Here we collect 16 crystals of 5 elements. For each one the table gives the formation energy and band gap, calculated with PBEsol using SIESTA 5.4.2.

| crystal | structure | formation energy (eV/atom) | band gap (eV) |
|---|---|---|---|
| LaLuTaNbO8 | P2 | −3.3281 | 3.385 |
| MgSc2ZnAl2O8 | Imm2 | −3.1409 | 3.779 |
| Na2Li2AgBr2Cl3 | Imm2 | −1.5614 | 2.987 |
| La2Sc4GaInN8 | Cmmm | −1.3672 | 0.000 |
| YScAlGaN4 | P2/m | −1.3595 | 0.717 |
| Y2Sc2GaIn2N7 | Imm2 | −1.2436 | 1.152 |
| YScAl2In2N6 | P3m1 | −1.1129 | 1.361 |
| Ga2Cd4AgAuO8 | C2 | −1.0413 | 0.000 |
| Li2AlGaTeSe3 | P1 | −0.9025 | 2.155 |
| Zr4TaNbW2C8 | P-1 | −0.7071 | 0.000 |
| ScZr2HfCu4Si8 | I4mm | −0.5616 | 0.000 |
| SnH5CI3N2 | Amm2 | −0.5446 | 0.557 |
| K4AgAuSbAs | Cm | −0.4641 | 1.039 |
| TiNbAl4CuRu | Pmm2 | −0.3019 | 0.000 |
| Zn2Co2Ru2SiGe | P-4m2 | −0.2632 | 0.000 |
| AlIn5SbAs4P | Pm | −0.2030 | 0.000 |

Averaged over the 3 crystals that contain oxygen, the band gap is 2.388 eV, compared with 0.767 eV for the rest. Crystals with a higher formation energy tend to have a smaller band gap, though not in every case. Compare K4AgAuSbAs with La2Sc4GaInN8: K4AgAuSbAs has a higher formation energy (−0.4641 eV/atom versus −1.3672 eV/atom), and still its band gap of 1.039 eV is larger than the 0.000 eV of La2Sc4GaInN8.